Crystals of space group P-6m2: mean nearest-neighbour distance, minimum optical phonon frequency, elastic constant C11 and elastic constant C13

Below are mean nearest-neighbour distance, minimum optical phonon frequency, elastic constant C11 and elastic constant C13 of 15 crystals of space group P-6m2. None of the values is measured. They were computed in UPET 0.3.1 with PET-OMat-S.

| crystal | mean nearest-neighbour distance (Å) | min. optical phonon at Γ (cm⁻¹) | C11 (GPa) | C13 (GPa) |
|---|---|---|---|---|
| Eu3BiP | 2.9840 | 33.21 | 34.61 | 13.48 |
| BaLa3P3S | 2.9512 | 34.76 | 52.48 | 16.30 |
| Al7Ni | 2.6934 | 21.28 | 125.63 | 59.95 |
| Ni2HgSn | 2.6248 | 44.78 | 159.16 | 69.33 |
| Mn2AlAs3 | 2.5451 | 77.08 | 94.54 | 61.99 |
| Pd2Ir2SiGe | 2.5448 | -95.34 | 200.62 | 128.24 |
| Y2MgSiS6 | 2.4615 | -81.26 | 75.92 | 41.58 |
| AlInFe2Cu2 | 2.4478 | -64.92 | 179.43 | 46.45 |
| Ti4ZnPbC2 | 2.3397 | 59.08 | 244.16 | 54.51 |
| YGaN2 | 2.1869 | -264.14 | 171.19 | 76.83 |
| VW2N3 | 2.1485 | 86.99 | 595.30 | 203.56 |
| ZrVN2 | 2.1435 | 180.89 | 426.17 | 156.23 |
| Ti4MoN5 | 2.1346 | 111.33 | 528.65 | 122.49 |
| ZrHfAl3C4 | 2.1081 | 57.71 | 390.21 | 87.96 |
| TaV5N6 | 2.0873 | 94.84 | 665.34 | 157.02 |

For mean nearest-neighbour distance, Eu3BiP leads with 2.9840 Å. TaV5N6 comes last with 2.0873 Å. Sorting by mean nearest-neighbour distance roughly reverses the order by elastic constant C11. The crystals with a larger mean nearest-neighbour distance mostly show a lower elastic constant C11. Not every pair fits. For Ni2HgSn, the mean nearest-neighbour distance is 2.6248 Å, larger than the 2.4615 Å of Y2MgSiS6. Its elastic constant C11 of 159.16 GPa is higher than the 75.92 GPa of Y2MgSiS6. Read negative phonon frequencies in the table as imaginary frequencies. Their presence means that the structure is not stable in this form.